For 10 iron-doped crystals, the table gives the distance to the site's neighbours and change in volume per atom as calculated with PBEsol in VASP.

```
crystal     crystal structure                      defect  mean distance to neighbours (Å)  change in volume (%)
SnC                    P6_3mc  Fe-doped, cell of 32 atoms                             1.94                  −2.1
CaZn2O3                  P3m1  Fe-doped, cell of 24 atoms                             1.98                   0.4
NiF2                 P4_2/mnm  Fe-doped, cell of 24 atoms                             2.01                   1.3
Ta2VO6               P4_2/mnm  Fe-doped, cell of 36 atoms                             2.10                   0.2
Co3S4                   Fd-3m  Fe-doped, cell of 28 atoms                             2.23                   0.1
AlGaIn2As4              P-42m  Fe-doped, cell of 32 atoms                             2.38                  −2.0
HgTe              zinc blende  Fe-doped, cell of 32 atoms                             2.56                  −2.0
HfCoBi           half-Heusler  Fe-doped, cell of 24 atoms                             2.64                   0.2
NbCuWMo                 F-43m  Fe-doped, cell of 32 atoms                             2.66                  −0.1
Pd                        fcc  Fe-doped, cell of 27 atoms                             2.69                  −1.0
```

The values of distance to the site's neighbours and change in volume per atom in the table appear unrelated. In the table, the largest change in volume per atom belongs to Fe-doped NiF2 (1.3 %) and the smallest change in volume per atom to Fe-doped SnC (−2.1 %).